The elastic constant C33 and mean nearest-neighbour distance shown here were calculated for 9 crystals of space group P4mm with MACE at the MACE-MPA-0+D3(BJ) level. Mean atomic masses are taken from the formulas, not from the calculations.

```
crystal     mean atomic mass (u)  C33 (GPa)  mean nearest-neighbour distance (Å)
Bi2IBrO2                     109       13.3                               2.6468
ZnPb3O4                       94       25.4                               2.2292
HfTiPb2O6                     74      144.4                               2.0605
Cu2ICl                        72       32.9                               2.4610
TiSnPb2O6                     68      128.7                               2.0609
MgPbO2                        66       33.0                               2.0933
MgSn5O6                       59       47.5                               2.1754
ZnSnO2                        54       17.6                               2.0737
CaTi3Pb2O9                    49       67.8                               2.0109
```

Elastic constant C33 and mean nearest-neighbour distance mostly change in opposite directions, with higher elastic constants C33 going along with smaller mean nearest-neighbour distances. Compare Cu2ICl and ZnSnO2. With 32.9 GPa, the elastic constant C33 of Cu2ICl is higher than the 17.6 GPa of ZnSnO2, yet its mean nearest-neighbour distance, 2.4610 Å, is larger than 2.0737 Å. HfTiPb2O6 has the highest elastic constant C33 in the table (144.4 GPa), and Bi2IBrO2 has the lowest elastic constant C33 (13.3 GPa).